**The elastic constant C12, Young's modulus and formation energy of crystals of four elements from calculation**

For 12 crystals of four elements, the elastic constant C12, Young's modulus and formation energy were computed with MACE using MACE-MPA-0. The values are collected in the table below.

```
crystal	structure	C12 (GPa)	Young's modulus (GPa)	formation energy (eV/atom)
In2CuGeO6	P-6m2	149.3	101.5	-1.393
Hf2Nb2MoC5	R-3m	173.4	440.9	-0.598
Y6AlGaN8	P3m1	101.6	95.7	-1.360
Ga5InAs4P2	R3	50.3	82.8	-0.341
BaCaNb2O6	P4mm	130.3	168.2	-2.868
BaSr2Sn3O9	P-3m1	85.4	200.8	-2.335
AlIn4SbP4	I-4	47.6	76.1	-0.264
ZrTi2Pb3O9	P4mm	79.7	62.3	-2.501
TiNbCo8W2	R3m	170.8	233.8	-0.105
Rb2Ca2SbAs	P4mm	8.0	28.2	-0.829
CaZnRh4O8	F-43m	138.2	81.6	-1.279
TaNbRuW	F-43m	244.8	300.8	-0.132
```

The formation energy ranges from -2.868 eV/atom for BaCaNb2O6 to -0.105 eV/atom for TiNbCo8W2. No clear relation between formation energy and Young's modulus emerges from this table. Splitting the table, one finds a mean formation energy of -2.075 eV/atom among the 5 crystals that contain oxygen and of -0.518 eV/atom among the others. Whether every crystal listed here can actually be made is not something such calculations reveal, and some are known only on paper.